**A table of band gaps for crystals of three elements**

I calculated the band gaps of 15 crystals of three elements with HSE03. The program used was VASP. The results are collected in the table. The structures used here come from an earlier relaxation with PBEsol. The mean atomic mass depends only on the chemical formula. It is therefore not a calculated property.

```json
[
  {"crystal": "Sb2Te2Se", "structure": "C2/m", "band gap (eV)": 0.199, "mean atomic mass (u)": 115.54},
  {"crystal": "HfNiGe", "structure": "half-Heusler", "band gap (eV)": 0.618, "mean atomic mass (u)": 103.27},
  {"crystal": "ZnCd2Se3", "structure": "P3m1", "band gap (eV)": 1.481, "mean atomic mass (u)": 87.85},
  {"crystal": "Rb4WS4", "structure": "P-43m", "band gap (eV)": 0.000, "mean atomic mass (u)": 72.66},
  {"crystal": "CdZnS2", "structure": "R3m", "band gap (eV)": 2.304, "mean atomic mass (u)": 60.48},
  {"crystal": "Al3Sb2P", "structure": "P3m1", "band gap (eV)": 0.822, "mean atomic mass (u)": 59.24},
  {"crystal": "YInN2", "structure": "R-3m", "band gap (eV)": 2.600, "mean atomic mass (u)": 57.94},
  {"crystal": "HfGeO4", "structure": "P4/nbm", "band gap (eV)": 5.438, "mean atomic mass (u)": 52.52},
  {"crystal": "BeSnS2", "structure": "P-4m2", "band gap (eV)": 0.000, "mean atomic mass (u)": 47.96},
  {"crystal": "AlBAs2", "structure": "P-4m2", "band gap (eV)": 1.173, "mean atomic mass (u)": 46.91},
  {"crystal": "KLi2Sb", "structure": "Heusler", "band gap (eV)": 1.921, "mean atomic mass (u)": 43.68},
  {"crystal": "Si3Ge3N8", "structure": "P-6", "band gap (eV)": 4.551, "mean atomic mass (u)": 29.59},
  {"crystal": "Sc2AlN3", "structure": "P-3m1", "band gap (eV)": 1.218, "mean atomic mass (u)": 26.49},
  {"crystal": "Al2PN", "structure": "Pmn2_1", "band gap (eV)": 0.803, "mean atomic mass (u)": 24.74},
  {"crystal": "B2PN", "structure": "P-4m2", "band gap (eV)": 1.062, "mean atomic mass (u)": 16.65}
]
```

The band gap does not show a clear connection to the mean atomic mass here. The mean band gap differs between two groups. It is 3.536 eV for the 3 crystals that contain germanium. It is 1.132 eV for the others.